### Computed mean nearest-neighbour distance, elastic constant C11, elastic constant C33 and maximum zone-centre phonon frequency without LO shift for crystals of space group P4mm

I computed the mean nearest-neighbour distance, elastic constant C11, elastic constant C33 and maximum zone-centre phonon frequency without LO shift for 12 crystals of space group P4mm with PET-OMAD-S, using UPET, and collect the results in the following table.

```
crystal     mean nearest-neighbour distance (Å)  C11 (GPa)  C33 (GPa)  max. phonon at Γ, no LO shift (cm⁻¹)
ScAl2InN4                                 2.013     434.01      351.2                                761.77
Ti2CdN2                                   2.039     129.14      105.0                                646.24
Y2ScInN4                                  2.272     315.29      305.2                                614.12
Al3NiPtRh                                 2.544     222.53      194.3                                351.15
TaVSi2As2                                 2.548     258.26      310.6                                448.76
CaSc2Si2                                  2.674      85.41       41.7                                382.27
SrCd2AsP                                  2.710      88.45       64.6                                292.85
BaTiAg2Sb4                                2.933      78.69       68.7                                198.67
Hf2CdAg                                   2.947     151.18      132.6                                157.80
BaHfAg2Sb4                                2.967      88.66       73.2                                153.23
BaZrAg2Sb4                                2.968      91.23       74.3                                162.38
SrHfSb2Te2                                3.044      90.03       56.3                                150.91
```

In most cases, the crystal with the higher elastic constant C11 also has the higher elastic constant C33. Not every pair follows this. For SrHfSb2Te2 the elastic constant C11 is 90.03 GPa and for BaTiAg2Sb4 it is 78.69 GPa, so SrHfSb2Te2 has the higher elastic constant C11, yet the elastic constant C33 of SrHfSb2Te2, 56.3 GPa, is lower than that of BaTiAg2Sb4, 68.7 GPa. I find no steady trend in the elastic constant C33 as one element is replaced by the next heavier one in its group: BaTiAg2Sb4 68.7 GPa, BaZrAg2Sb4 74.3 GPa, BaHfAg2Sb4 73.2 GPa.

These results say nothing about whether each crystal can be made. A few exist only on paper.